Below you'll find Fermi velocity and degree of spin polarisation near the Fermi level of 9 crystals of four elements, as calculated with r2SCAN in GPAW. All calculations start from structures already relaxed with PBE. Mean atomic masses are taken from the formulas rather than calculated. Some of the crystals listed exist only on paper, and calculations of this kind do not settle whether all of them can be made.

```
crystal   structure  mean atomic mass (u)  mean Fermi velocity (×10⁵ m/s)  degree of spin polarisation (%)
AlFeNiRu      F-43m                 60.65                           3.154                            37.71
MnGaPtOs      F-43m                127.49                           3.418                            87.95
AlFeNiPt      F-43m                 84.15                           3.502                            52.59
TiTaCoRu       P4mm                 97.20                           3.531                            46.92
TiAlCoMo      F-43m                 57.43                           3.672                            22.21
CoCuRePb      F-43m                128.97                           4.276                            68.50
MnCoNiPd       Pmm2                 69.75                           4.449                            46.94
MnCoCuPb      F-43m                 96.15                           4.527                            49.16
AlCoAgIr      F-43m                 96.50                           5.640                            36.56
```

By and large, the mean atomic mass is higher for crystals whose degree of spin polarisation near the Fermi level is higher. AlFeNiPt goes against this: its degree of spin polarisation near the Fermi level is higher than that of TiTaCoRu (52.59 % against 46.92 %), yet its mean atomic mass is lower, 84.15 u against 97.20 u.

Another case that goes against the trend is MnCoNiPd versus AlCoAgIr. MnCoNiPd has the higher degree of spin polarisation near the Fermi level (46.94 % against 36.56 %), yet its mean atomic mass of 69.75 u is lower than the 96.50 u of AlCoAgIr. The highest degree of spin polarisation near the Fermi level in the table belongs to MnGaPtOs at 87.95 %, and the lowest to TiAlCoMo at 22.21 %.